### Calculated Poisson's ratio and minimum direct gap of crystals of three elements

We list 10 crystals of three elements in the table below. Each row shows the Poisson's ratio and minimum direct gap of one crystal. These values were computed with PBEsol in VASP 6.6.1.

| crystal | Poisson's ratio | minimum direct gap (eV) |
|---|---|---|
| CdHgO2 (R-3m) | 0.4335 | 0.3 |
| GeSn5N8 (F-43m) | 0.2537 | 0.4 |
| Y3GaN4 (Cmmm) | 0.2656 | 0.5 |
| Sc3InN4 (Pm-3m) | 0.2208 | 0.6 |
| GaB2P3 (Imm2) | 0.1886 | 0.6 |
| GaIn2P3 (Imm2) | 0.2765 | 0.8 |
| Ca4P2O (I4/mmm) | 0.2153 | 1.4 |
| SnSiO4 (Cmmm) | 0.2745 | 2.1 |
| MgTiO3 (C2/m) | 0.3124 | 2.8 |
| Si3SnO8 (Pmmm) | 0.2517 | 3.0 |

In this table, the minimum direct gap and the Poisson's ratio show no clear relation.